## Crystals that contain copper compared by density, formation energy and mean nearest-neighbour distance

The table below lists the density, formation energy and mean nearest-neighbour distance of 15 crystals that contain copper, as calculated with r2SCAN+D3(BJ) in the unnamed code. It should be kept in mind that the mean atomic mass is determined by the formula, not by the calculations.

```
crystal	density (g/cm³)	formation energy (eV/atom)	mean nearest-neighbour distance (Å)	mean atomic mass (u)
Ti2AlCuO6 (R3)	4.84	-2.84	1.89	28
ZnCu2SiS4 (Pmn2_1)	4.11	-0.73	2.19	44
Cu2WS4 (P-42m)	4.87	-0.57	2.25	63
InCuSe2 (I-42d)	5.78	-0.53	2.46	84
CaCuAuSn2 (P2/m)	7.98	-0.42	2.73	108
CaCuAuSn2 (P2/c)	7.98	-0.42	2.72	108
AlCuTe2 (I-42d)	5.33	-0.39	2.58	86
Cu2PS4 (I-42m)	3.62	-0.38	2.11	41
BeCu2GeTe2Se2 (C2)	5.75	-0.28	2.36	78
Ta2Al5Cu (P4/mmm)	7.64	-0.23	2.68	70
ZnCu2GeTe4 (I-4)	6.03	-0.20	2.56	97
CuTe (Pmmn)	7.06	-0.05	2.58	96
In4CuAg (I422)	8.52	-0.01	2.81	105
InCuAg2 (P-6m2)	9.58	0.14	2.74	99
CuIr (C2/m)	15.75	0.47	2.44	128
```

The formation energy ranges from -2.84 eV/atom for Ti2AlCuO6 to 0.47 eV/atom for CuIr. The formation energy and the density rise together in most cases, though not in every pair of crystals. Cu2PS4 departs from this tendency. Its formation energy is higher than that of InCuSe2 (-0.38 eV/atom against -0.53 eV/atom), yet its density is lower (3.62 g/cm³ against 5.78 g/cm³). The 3 crystals that contain aluminium have a mean formation energy of -1.15 eV/atom, compared with -0.25 eV/atom for the remainder.